Calculated work function and density of states near the Fermi level for films that contain ruthenium

This table reports the work function and density of states near the Fermi level of 6 films that contain ruthenium, calculated with PBEsol using PySCF 2.15.1.

| crystal | crystal structure | film | work function (eV) | DOS within 0.2 eV of the Fermi level (states/eV per atom) |
|---|---|---|---|---|
| NbAlRu2(110) | Heusler | 4.3 Å | 4.812 | 0.8 |
| IrRuSiGe(110) | P4mm | 4.1 Å | 5.205 | 0.9 |
| RuP(100) | – | 8 Å, P at the surface | 5.172 | 0.8 |
| RuPb2(100) | rutile | 10.1 Å | 3.968 | 0.6 |
| Ru3AsP2(100) | – | 8 Å, As at the surface | 4.643 | 0.8 |
| Ru3SbP2(100) | – | 8 Å, Sb at the surface | 4.428 | 0.8 |

Crystals with a higher density of states near the Fermi level tend to have a larger work function as well. Of all entries, RuPb2(100) has the smallest work function at 3.968 eV, whereas IrRuSiGe(110) reaches 5.205 eV, the largest work function listed.